**Computed volume per atom and formation energy for a set of crystals that contain oxygen**

Calculations with LDA, carried out in SIESTA 5.4.2, gave the volume per atom and formation energy of 7 crystals that contain oxygen shown in the table.

```
crystal    structure  volume per atom (Å³)  formation energy (eV/atom)
W2S5O         I4/mmm                 22.10                       -0.60
TaNbO5          I4mm                 18.48                       -2.95
Mg3SnO         Pm-3m                 16.14                       -1.25
SnO2        I4_1/amd                 13.70                       -1.79
Ta2O5           Cmmm                 13.41                       -3.32
ScTaO4            Pc                 10.40                       -3.70
HfSi2GeO8        P-1                  9.12                       -2.96
```

The volume per atom tended to be larger where the formation energy was higher, with some exceptions. Compared with TaNbO5, Mg3SnO had a higher formation energy (-1.25 eV/atom against -2.95 eV/atom) but a smaller volume per atom (16.14 Å³ against 18.48 Å³), contrary to the trend. With -2.95 eV/atom and -2.96 eV/atom, TaNbO5 and HfSi2GeO8 hardly differed in formation energy. Their volume per atom, however, was 18.48 Å³ and 9.12 Å³.